**Table of band gap and electron affinity for films with (110) faces that contain selenium**

This table contains calculated values of band gap and electron affinity for 8 films with (110) faces that contain selenium. The calculations used r2SCAN and were carried out in GPAW 26.7.0. Prior to these calculations, all structures were relaxed with PBEsol.

```
crystal            crystal structure                    film  band gap (eV)  electron affinity (eV)
TlCuSe2(110)                   I-42d                   6.2 Å            0.4                     4.7
TiSnSe4(110)                    Imma                   7.8 Å            0.4                     5.5
InCuSe2(110)                   I-42d                  12.2 Å            0.7                     4.4
Ti3Sn3Se2S10(110)                  –  8 Å, Se at the surface            0.8                     5.5
Cd2TeSe(110)                       –  9 Å, Se at the surface            1.6                     4.1
GeSe2(110)                     I-42d                  14.3 Å            1.6                     4.7
GaCuSe2(110)                   I-42d                   3.9 Å            2.1                     3.6
Zn2TeSe(110)                       –  8 Å, Te at the surface            2.2                     3.1
```

In general, where the electron affinity is larger, the band gap is smaller. Compare Ti3Sn3Se2S10(110) (electron affinity 5.5 eV, band gap 0.8 eV) with TlCuSe2(110) (electron affinity 4.7 eV, band gap 0.4 eV). Here the crystal with the larger electron affinity has the larger band gap.